The following table gathers the gap between filled and empty levels and maximum atomic spin moment of 8 point defects in crystals that contain titanium. All values come from calculations with WC, carried out in GPAW 26.7.0. The crystal structures used here had been relaxed beforehand with PBEsol.

\begin{tabular}{lrrrr}
\hline
crystal & crystal structure & defect & gap between filled and empty levels (eV) & max. spin moment of an atom (μB) \\
\hline
TiSiC2 & P3m1 & P-doped, cell of 36 atoms & 0.00 & 0.11 \\
ZrHfTiGeO8 & I-4 & Li interstitial, cell of 25 atoms & 0.00 & 0.35 \\
Mg2TiO4 & Imma & Mg-on-Ti antisite, cell of 28 atoms & 0.00 & 0.19 \\
Hf2TiVO8 & Cm & 6.25\% N & 0.03 & 0.74 \\
ZrTiO4 & Pmc2\_1 & Cl-doped, cell of 24 atoms & 0.13 & 0.27 \\
Ti3SiO8 & P-4m2 & As-doped, cell of 24 atoms & 0.33 & 0.29 \\
MgTiO3 & – & N-doped, sheet, cell of 30 atoms & 0.72 & 0.27 \\
TiO2 & Pbcn & N-doped, cell of 24 atoms & 0.73 & 0.26 \\
\hline
\end{tabular}

The gap between filled and empty levels does not appear to follow the maximum atomic spin moment in any clear way across this table.